Shear modulus and volume per atom of crystals of three elements, calculated values

The following table reports calculated shear modulus and volume per atom for 8 crystals of three elements. The calculations were made with PET-OMat-S+D3(BJ), and UPET 0.3.1 was used throughout.

| crystal | structure | shear modulus (GPa) | volume per atom (Å³) |
|---|---|---|---|
| Na3LiGe4 | Pnma | 11 | 22.42 |
| ZrHfCl8 | P2 | 6 | 27.54 |
| CdHg2S3 | Cmc2_1 | 15 | 25.72 |
| HfSnS4 | Imma | 26 | 22.70 |
| La2Se2S | P-6m2 | 11 | 33.91 |
| Al3AsP2 | Pmm2 | 44 | 21.05 |
| ZrSeS | P3m1 | 27 | 23.17 |
| LaAsI6 | R3 | 6 | 41.06 |

A tendency is apparent: the volume per atom is mostly smaller in those crystals where the shear modulus is higher. The tendency does not hold for ZrSeS and Na3LiGe4. With a shear modulus of 27 GPa, ZrSeS lies above Na3LiGe4 at 11 GPa, yet the volume per atom of ZrSeS is larger, with 23.17 Å³ against 22.42 Å³.